Calculated maximum atomic spin moment and work function of films with (100) faces that contain nickel

The table below lists the maximum atomic spin moment and work function of 8 films with (100) faces that contain nickel, all calculated with r2SCAN in the unnamed code. It should be borne in mind that the atomic positions and cell shapes come from a prior relaxation with PBEsol.

```
crystal            crystal structure                     film  max. spin moment of an atom (μB)  work function (eV)
Ni3PdPt2(100)                      –   8 Å, Pt at the surface                              0.95                 5.4
MnFe2Co3Ni(100)                    –  10 Å, Mn at the surface                              3.77                 4.2
Fe2Ni(100)                      C2/m                   12.3 Å                              3.05                 4.9
CoNiCu(100)                     I4mm                    4.9 Å                              2.08                 4.3
Fe3Co4Ni6Cu2(100)                  –  11 Å, Cu at the surface                              2.98                 4.8
FeCo2Ni2(100)                      –  11 Å, Co at the surface                              2.94                 4.6
FeNi(100)                         C2                    4.0 Å                              3.11                 5.0
Fe3Co4Ni6Pt2(100)                  –  11 Å, Pt at the surface                              3.05                 5.2
```

The work function does not follow the maximum atomic spin moment in any obvious way here. Looking down the work function column, the values run from 4.2 eV for MnFe2Co3Ni(100) up to 5.4 eV for Ni3PdPt2(100). Averaged over the 5 crystals that contain cobalt, the work function comes to 4.6 eV, compared with 5.1 eV for the rest.